**Current results on shear modulus, bulk modulus and volume per atom for crystals that contain titanium**

I have now computed shear modulus, bulk modulus and volume per atom for 13 crystals that contain titanium with SevenNet-l3i5, running SevenNet, and the results are collected in the following table.

| crystal | shear modulus (GPa) | bulk modulus (GPa) | volume per atom (Å³) |
|---|---|---|---|
| TiSiO4 (P2) | 18.4 | 60.7 | 16.95 |
| Ti3Sn2Sb2 (C2/m) | 20.5 | 65.3 | 22.53 |
| TiCu (CsCl type) | 32.4 | 130.8 | 14.60 |
| SrTi2PbO6 (Pmm2) | 36.3 | 52.7 | 13.98 |
| TiAlPtW (P4mm) | 61.5 | 198.4 | 15.43 |
| TiW6 (C2/m) | 64.0 | 269.9 | 16.25 |
| Ti3Co3Si2Ge (P-62m) | 67.1 | 155.7 | 13.19 |
| HfTiSiC (R3m) | 74.2 | 168.9 | 14.35 |
| Ti3Co8W (R3m) | 75.2 | 195.2 | 12.18 |
| Ba2TiCrO6 (P4/mmm) | 81.1 | 151.8 | 13.06 |
| Sr3ZrTi2O9 (P-3m1) | 90.1 | 158.4 | 13.07 |
| TiTaNbC3 (P-3m1) | 166.0 | 281.6 | 10.97 |
| HfTi2C3 (I4/mmm) | 171.0 | 240.9 | 11.12 |

Broadly, a crystal with a higher shear modulus has a smaller volume per atom in these results. I note an exception in TiW6 compared with TiCu: its shear modulus is higher (64.0 GPa versus 32.4 GPa), while its volume per atom is larger (16.25 Å³ versus 14.60 Å³). I find the highest shear modulus for HfTi2C3, at 171.0 GPa, and the lowest shear modulus for TiSiO4, at 18.4 GPa. The mean shear modulus differs between the two groups, at 137.1 GPa for the 3 crystals that contain carbon and 54.7 GPa for all others.